The table below covers 19 crystals of space group R3m that contain carbon. For each one it gives the longitudinal speed of sound, mean nearest-neighbour distance, Debye temperature and formation energy as I computed them with MACE-MPA-0 in MACE.

```
crystal	longitudinal speed of sound (km/s)	mean nearest-neighbour distance (Å)	elastic Debye temperature (K)	formation energy (eV/atom)
GeSnC3	6.19	1.9281	424.7	0.98
TiWSiC	5.74	2.2346	420.2	-0.44
ZrVC2	7.08	1.9684	450.1	-0.10
VWC2	5.10	1.9500	275.4	0.17
VSi4C5	9.90	1.9043	838.1	-0.17
TiSi4C5	10.37	1.9126	876.9	-0.20
Si6PbC7	8.96	1.9298	755.3	0.05
Ga2CS	5.21	2.0678	387.3	-0.01
TaWSiC	4.38	2.2492	296.9	-0.17
HfAlWC	5.08	2.3225	354.2	-0.37
Si6SnC	5.83	2.1526	369.3	0.23
NbWSiC	5.03	2.2769	346.3	-0.20
HfNbSiC	5.35	2.3592	373.4	-0.62
Zr2Hf3CN4	6.53	2.2698	537.8	-1.65
Si9C	7.90	2.2336	546.2	0.18
Ta2Nb2VC5	7.67	2.2027	655.5	-0.54
TiAlCN	9.22	2.0869	793.7	-0.83
ZrHf4PC4	6.31	2.3404	509.9	-1.05
WGeC2	5.44	1.9801	389.7	0.47
```

Of all the entries, TiSi4C5 comes out with the highest Debye temperature (876.9 K), while the lowest Debye temperature belongs to VWC2 (275.4 K). In general, the Debye temperature and the longitudinal speed of sound go up together here. Where the Debye temperature is higher, the longitudinal speed of sound tends to be higher too. It doesn't hold for every pair. For Ga2CS I get a Debye temperature of 387.3 K and a longitudinal speed of sound of 5.21 km/s, for Si6SnC a Debye temperature of 369.3 K and a longitudinal speed of sound of 5.83 km/s, so Ga2CS has the higher Debye temperature but its longitudinal speed of sound is lower. These results don't settle whether each crystal can be made, and some of them are purely hypothetical.